### Crystals that contain zirconium, with band gaps

This table holds calculated band gaps for 15 crystals that contain zirconium. The method is PBE0, and the program is VASP. All structures were first relaxed with PBE. The calculations here then started from them. Mean atomic mass is given for reference. It is determined by the formula, not computed.

| crystal | band gap (eV) | mean atomic mass (u) |
|---|---|---|
| ZrTiS4 (P4/nbm) | 1.9 | 44.6 |
| Ba2ZrTiO6 (P4mm) | 4.6 | 51.0 |
| PbZrO3 (cubic perovskite) | 4.2 | 69.3 |
| ZrO2 (P4_2/nmc) | 6.4 | 41.1 |
| Ca2ZrHfO6 (P4mm) | 5.8 | 44.6 |
| ZrHfO4 (I-4m2) | 6.4 | 55.6 |
| Zr3Hf3Ti2O16 (C2) | 5.8 | 48.4 |
| ZrHfTi2Pb4O12 (Imm2) | 4.1 | 69.3 |
| ZrHf3O8 (P-43m) | 6.7 | 62.9 |
| ZrHfSn2O8 (Cmm2) | 4.9 | 52.9 |
| BaSrZr2O6 (P4/mmm) | 5.5 | 50.3 |
| Zr3HfO8 (I-42m) | 6.6 | 48.3 |
| ZrSi3O8 (C2/m) | 5.6 | 25.3 |
| ZrSi2O6 (C222) | 7.4 | 27.0 |
| ZrHfTiO6 (P3m1) | 4.1 | 46.0 |

The band gap ranges from 1.9 eV for ZrTiS4 up to 7.4 eV for ZrSi2O6. The band gap and the mean atomic mass vary here without any clear connection. The 5 crystals that contain titanium have a mean band gap of 4.1 eV. The others average 6.0 eV.

A calculation of this kind does not settle whether each crystal can be made. Several may exist only on paper.